Crystals that contain oxygen: longitudinal speed of sound and minimum optical phonon frequency

For 13 crystals that contain oxygen, the longitudinal speed of sound and minimum optical phonon frequency were calculated with PET-OMat-S using UPET 0.3.1, and the results are collected in the table below.

| crystal | structure | longitudinal speed of sound (km/s) | min. optical phonon at Γ (cm⁻¹) |
|---|---|---|---|
| MgCdHgO3 | Cmc2_1 | 4.22 | 22 |
| Li2NiP2O7 | Imma | 4.58 | 78 |
| HfCdSeO2 | P4/mmm | 4.76 | -226 |
| PbAs2O6 | P-31m | 5.46 | 79 |
| Li3Fe3PtO8 | R-3m | 5.47 | 99 |
| CaFe4HgO8 | R3m | 5.83 | 78 |
| K2Li8NbVO10 | P1 | 6.42 | 85 |
| BaZrGa2O6 | P4/mmm | 6.57 | -284 |
| VGa3O7 | R3m | 6.57 | 31 |
| CuScO2 | R-3m | 6.66 | 131 |
| VGaO4 | C2/m | 6.74 | 112 |
| Na2MgMn3O8 | R-3m | 6.79 | 190 |
| Al2CO | R-3m | 10.09 | 144 |

Among these crystals, the longitudinal speed of sound is highest for Al2CO (10.09 km/s) and lowest for MgCdHgO3 (4.22 km/s). A tendency can be observed for the longitudinal speed of sound to be higher in crystals whose minimum optical phonon frequency is higher, though not without exceptions. The tendency does not hold for Li2NiP2O7 and BaZrGa2O6. The minimum optical phonon frequency is 78 cm⁻¹ for Li2NiP2O7 and -284 cm⁻¹ for BaZrGa2O6, but the longitudinal speed of sound of Li2NiP2O7, 4.58 km/s, is lower than the 6.57 km/s of BaZrGa2O6. The negative entries in the table below are to be read as imaginary frequencies, which show that the structure, as given, is not dynamically stable. Some of the crystals considered here exist only on paper, and calculations of this kind cannot reveal which of them can be made.